# Point defects in crystals that contain silicon: calculated density of states near the Fermi level and defect formation energy

In a series of CP2K calculations with PBE, the density of states near the Fermi level and defect formation energy were determined for 8 point defects in crystals that contain silicon, and the table summarizes the outcome.

```
crystal   crystal structure                                                                     defect  DOS within 0.4 eV of the Fermi level (states/eV per atom)  defect formation energy (eV)
Si2GeSn                P3m1                Ge-on-Si antisite (next to 1 Ge and 3 Si), cell of 36 atoms                                                       0.12                         -0.11
WSi2                 I4/mmm                                                W vacancy, cell of 26 atoms                                                       0.17                          2.30
CoNi3Si8              Pm-3m                                        Co-on-Ni antisite, cell of 24 atoms                                                       0.20                         -0.43
CoSi2                I4/mmm  C interstitial, −1.2% biaxial strain in the (001) plane, cell of 25 atoms                                                       0.23                          3.41
ZrTiSi4                Amm2                                               Ti vacancy, cell of 29 atoms                                                       0.26                          2.93
TaSi2                P6_422                                               Si vacancy, cell of 26 atoms                                                       0.31                          2.17
NiSi                  P2_13                                        Si-on-Ni antisite, cell of 32 atoms                                                       0.40                          2.63
Ni6SiGe              P4/mmm                Ge-on-Ni antisite (next to 8 Ni and 4 Si), cell of 32 atoms                                                       0.58                          1.03
```

The defect formation energy of the C interstitial in CoSi2, 3.41 eV, is the highest in the set, whereas that of the Co-on-Ni antisite in CoNi3Si8, -0.43 eV, is the lowest. Sorting the crystals by defect formation energy does not bring their density of states near the Fermi level into any recognizable order. Each defect is taken as neutral, and its energy is counted for atoms exchanged with the pure elements.